Listed are 9 crystals that contain hydrogen together with their refractive index, birefringence and band gap. The numbers come from calculations with PBE, run in Quantum ESPRESSO. Structures were relaxed with PBEsol first, and the properties were then calculated on those fixed structures with a different method. Keep in mind that the mean atomic mass is simply worked out from the formula and is not an output of the calculations.

```json
[
  {"crystal": "CsRb3H4", "structure": "Pm-3m", "long-wavelength refractive index": 1.713, "birefringence, extraordinary less ordinary index": 0.00, "mean atomic mass (u)": 49, "band gap (eV)": 2.446},
  {"crystal": "Cs3RbH4", "structure": "Pm-3m", "long-wavelength refractive index": 1.758, "birefringence, extraordinary less ordinary index": 0.00, "mean atomic mass (u)": 61, "band gap (eV)": 1.792},
  {"crystal": "RbH", "structure": "rock salt", "long-wavelength refractive index": 1.688, "birefringence, extraordinary less ordinary index": 0.00, "mean atomic mass (u)": 43, "band gap (eV)": 2.893},
  {"crystal": "CsH", "structure": "rock salt", "long-wavelength refractive index": 1.777, "birefringence, extraordinary less ordinary index": 0.00, "mean atomic mass (u)": 67, "band gap (eV)": 2.268},
  {"crystal": "Na2LiAlH6", "structure": "Fm-3m", "long-wavelength refractive index": 1.907, "birefringence, extraordinary less ordinary index": 0.00, "mean atomic mass (u)": 9, "band gap (eV)": 2.666},
  {"crystal": "RbKH2", "structure": "P4/mmm", "long-wavelength refractive index": 1.677, "birefringence, extraordinary less ordinary index": 0.00, "mean atomic mass (u)": 32, "band gap (eV)": 2.823},
  {"crystal": "K2HF", "structure": "P4/mmm", "long-wavelength refractive index": 1.532, "birefringence, extraordinary less ordinary index": -0.01, "mean atomic mass (u)": 25, "band gap (eV)": 4.104},
  {"crystal": "CsKH2F4", "structure": "I422", "long-wavelength refractive index": 1.422, "birefringence, extraordinary less ordinary index": -0.01, "mean atomic mass (u)": 31, "band gap (eV)": 6.615},
  {"crystal": "KHF2", "structure": "I4/mcm", "long-wavelength refractive index": 1.386, "birefringence, extraordinary less ordinary index": -0.03, "mean atomic mass (u)": 20, "band gap (eV)": 7.206}
]
```

The highest refractive index in the table belongs to Na2LiAlH6, at 1.907. At the other end, KHF2 has the lowest refractive index, at 1.386. There is a general tendency for a higher refractive index to go with a smaller band gap. Do not expect it to hold for every pair. The trend does not hold for Na2LiAlH6 compared with Cs3RbH4. Although Na2LiAlH6 has the higher refractive index, 1.907 against 1.758, its band gap of 2.666 eV is larger than the 1.792 eV of Cs3RbH4. Among these crystals, 3 contain fluorine. Their mean refractive index is 1.447, while the rest have a mean refractive index of 1.753.